# Computed minimum direct gap and effective electron mass for crystals that contain nitrogen

This table brings together 10 crystals that contain nitrogen and reports their minimum direct gap and effective electron mass, which we compute with PBEsol in VASP 6.6.1.

| crystal | minimum direct gap (eV) | electron mass (mₑ) |
|---|---|---|
| Ga3P2N (Cmc2_1) | 1.67 | 0.35 |
| AlB2PN2 (Cm) | 1.45 | 0.64 |
| YInN2 (Cm) | 1.33 | 0.17 |
| YGaIn4N6 (P3) | 0.74 | 0.11 |
| YGaN2 (I4_1/amd) | 1.54 | 0.41 |
| Al2GaInBN5 (R3m) | 1.06 | 0.28 |
| Li2SiN2 (I4/mmm) | 1.63 | 0.34 |
| TaNbN2 (Imm2) | 0.64 | 0.45 |
| HfSi3Ge2N8 (Cm) | 1.51 | 0.38 |
| Na3V6N11 (P4bm) | 1.20 | 1.41 |

Knowing the effective electron mass of a crystal here tells little about its minimum direct gap. Of the crystals in the table, 3 contain indium. Their mean minimum direct gap is 1.04 eV, against 1.38 eV for the remainder. Of all entries, Ga3P2N shows the largest minimum direct gap (1.67 eV), while TaNbN2 shows the smallest (0.64 eV).